**Crystals of space group Cm: calculated mean nearest-neighbour distance and density**

This table collects PET-OMAD-S+D3(BJ) results for the mean nearest-neighbour distance and density of 9 crystals of space group Cm. I performed the calculations with UPET 0.3.1. The mean atomic mass is taken from the formula of each crystal and does not come from the computations.

```
crystal    mean nearest-neighbour distance (Å)  mean atomic mass (u)  density (g/cm³)
AlGaInSb3                                 2.65                  96.1            5.402
WTeS                                      2.48                 114.5            9.378
AlGaInAs3                                 2.46                  72.7            5.088
Al4Te2SeS                                 2.44                  59.3            3.884
AlGaInP3                                  2.37                  50.7            3.955
Sc3AlInN5                                 2.14                  34.7            5.417
AlIn3N4                                   2.01                  53.4            6.399
AlGaInN3                                  1.93                  42.3            5.818
Y2Al3BN6                                  1.83                  29.5            4.292
```

The mean atomic mass does not follow the density in any clear way here. For AlGaInSb3 and Sc3AlInN5, the mean atomic masses (96.1 u and 34.7 u) differ clearly, although the densities (5.402 g/cm³ and 5.417 g/cm³) are nearly the same.